Densities of states near the Fermi level of crystals that contain germanium from calculation

This table holds calculated values, not measured ones: the densities of states near the Fermi level of 13 crystals that contain germanium, obtained with LDA in FLEUR. Before these calculations, I relaxed the crystal structures with PBEsol. Unlike the other columns, the mean atomic mass follows from the formula alone. Calculations of this kind do not show whether all of these crystals can be made, and some of them exist only on paper.

| crystal | structure | mean atomic mass (u) | DOS within 0.2 eV of the Fermi level (states/eV per atom) |
|---|---|---|---|
| NiIrGe2 | Pmn2_1 | 99 | 0.19 |
| ZrNbSi2Ge2 | C2 | 64 | 0.26 |
| NiPdGe2 | Pmn2_1 | 78 | 0.27 |
| LiAuGe | P6_3/mmc | 92 | 0.28 |
| WGe | WC type | 128 | 0.30 |
| Ta2Si3Ge | C2 | 86 | 0.33 |
| Ti2Si3Ge | C2 | 42 | 0.36 |
| TiIrGe2 | Pmn2_1 | 96 | 0.61 |
| Ti2Ga2GeSn | P4mm | 71 | 0.66 |
| Al3Co4Ge | Pmmm | 49 | 0.86 |
| CoMoGe | P-62m | 76 | 1.39 |
| Ta3V3GaGe | R3 | 105 | 1.51 |
| Nb3V3GaGe | R3 | 72 | 1.57 |

I find the highest density of states near the Fermi level for Nb3V3GaGe, 1.57 states/eV per atom, and the lowest for NiIrGe2, 0.19 states/eV per atom. As far as this table goes, the mean atomic mass does not follow the density of states near the Fermi level in any recognisable way. The mean density of states near the Fermi level is 1.25 states/eV per atom for the 3 crystals that contain gallium and 0.48 states/eV per atom for all other crystals here.